# Crystals of two elements: density and formation energy

With SevenNet-l3i5 in SevenNet 0.13.0, we calculate the density and formation energy of 11 crystals of two elements and list them below. The column of mean atomic mass needs no calculation. We read it off the formula.

```
crystal	density (g/cm³)	mean atomic mass (u)	formation energy (eV/atom)
SiO2 (P6_322)	2.04	20.0	-2.797
Na2Te (Pnma)	3.19	57.9	-0.927
CdS (NiAs type)	5.69	72.2	-0.483
InS (rock salt)	5.41	73.4	-0.430
CrN (rock salt)	6.10	33.0	-0.426
LiBi (R-3m)	7.29	108.0	-0.356
LaZn (CsCl type)	6.38	102.1	-0.330
Nb6Fe7 (R-3m)	8.51	73.0	-0.170
Al5Cu (P4/mmm)	3.55	33.1	-0.064
WMo (Ama2)	14.41	139.9	-0.046
MoC (NiAs type)	8.55	54.0	-0.006
```

The formation energy and the density mostly go up together in this table. Al5Cu and CrN break the tendency. The formation energy is higher for Al5Cu (-0.064 eV/atom, against -0.426 eV/atom), while the density is lower for Al5Cu (3.55 g/cm³, against 6.10 g/cm³). WMo has the highest density in the table, 14.41 g/cm³, and SiO2 has the lowest density, 2.04 g/cm³.